The table below lists the bulk modulus, transverse speed of sound, static permittivity and density of 12 crystals with the zinc-blende structure, calculated with PBE in Quantum ESPRESSO 7.5.

```
crystal  bulk modulus (GPa)  transverse speed of sound (km/s)  static relative permittivity  density (g/cm³)
TlCl                   12.8                               0.4                           6.8              4.3
MgTe                   33.9                               1.8                           8.0              3.7
BeTe                   57.2                               2.9                           8.6              5.0
MgS                    55.6                               3.1                           6.7              2.0
BeSe                   75.7                               3.6                           7.8              4.2
ScN                   139.7                               3.7                          13.4              3.4
AlP                    82.5                               4.5                          10.4              2.3
GeC                   164.9                               5.0                          11.2              5.8
BeS                    93.2                               5.3                           7.3              2.4
BP                    161.8                               7.4                           9.3              3.0
SiC                   212.7                               7.7                          10.4              3.2
BN                    371.8                              10.5                           7.0              3.5
```

In most cases, the crystals with the higher transverse speed of sound also showed the higher bulk modulus. Comparing MgS with BeTe gave an exception. MgS had a higher transverse speed of sound, 3.1 km/s against 2.9 km/s, and still a bulk modulus that was lower, 55.6 GPa against 57.2 GPa.